Table of formation energy and band gap for crystals that contain magnesium

For 11 crystals that contain magnesium, I calculated the formation energy and band gap with PW91 in GPAW. The results are in the table below. The column for mean atomic mass requires no calculation, since it follows from the formula. It should be kept in mind that PW91 usually underestimates band gaps compared with measurement.

| crystal | structure | formation energy (eV/atom) | band gap (eV) | mean atomic mass (u) |
|---|---|---|---|---|
| MgCd | WC type | -0.075 | 0.00 | 68.36 |
| Mg2Bi | antifluorite | -0.085 | 0.00 | 85.86 |
| Mg2Pb | antifluorite | -0.116 | 0.00 | 85.27 |
| Mg2Sn | antifluorite | -0.221 | 0.00 | 55.77 |
| Mg3P2 | Pn-3m | -0.546 | 1.11 | 26.97 |
| Mg3ZnSe4 | P-6m2 | -1.060 | 0.64 | 56.77 |
| MgSiN2 | I-42d | -1.143 | 3.50 | 20.10 |
| MgPtO2 | R-3m | -1.478 | 0.00 | 62.85 |
| MgZn3O4 | Pm-3m | -1.686 | 1.10 | 35.56 |
| Mg3ZnO4 | P-6m2 | -2.395 | 2.38 | 25.29 |
| Mg3ZnO4 | Pm-3m | -2.406 | 2.20 | 25.29 |

Crystals with a higher mean atomic mass tend, on the whole, to have a higher formation energy as well. An exception can be seen in MgPtO2, whose mean atomic mass (62.85 u) is higher than that of Mg3P2 (26.97 u), while its formation energy (-1.478 eV/atom) is lower than that of Mg3P2 (-0.546 eV/atom). The 4 crystals that contain oxygen have a mean formation energy of -1.991 eV/atom, the others one of -0.464 eV/atom.